### Calculated shear modulus, density and mean nearest-neighbour distance of crystals of four elements

This section reports the shear modulus, density and mean nearest-neighbour distance of 8 crystals of four elements. The values were calculated with MACE, using MACE-MPA-0.

```
crystal             shear modulus (GPa)  density (g/cm³)  mean nearest-neighbour distance (Å)
CrFeB7C (Pm)                     171.06             4.55                                 1.75
Ta6MnCoC8 (C2/m)                 126.30            13.05                                 1.87
HfV2SiC2 (P3m1)                   78.90             7.64                                 2.19
GaIn2AsP2 (I-4m2)                 28.25             4.72                                 2.52
CrAlCuSb (P2_1)                   19.10             6.71                                 2.58
La4BiSbO4 (P4/mmm)                30.09             6.80                                 2.63
GdY3Ni4Sb4 (P-43m)                54.97             7.30                                 2.76
Ba3ZnP2Se (P4/mmm)                18.58             4.19                                 2.79
```

The mean nearest-neighbour distances roughly run against the shear moduli, with the smaller mean nearest-neighbour distances found mostly among the crystals of higher shear modulus. This does not hold for GdY3Ni4Sb4 compared with GaIn2AsP2. With a higher shear modulus, 54.97 GPa versus 28.25 GPa, GdY3Ni4Sb4 nonetheless has a larger mean nearest-neighbour distance, 2.76 Å versus 2.52 Å. Of the crystals listed, CrFeB7C has the highest shear modulus, 171.06 GPa, and Ba3ZnP2Se has the lowest shear modulus, 18.58 GPa.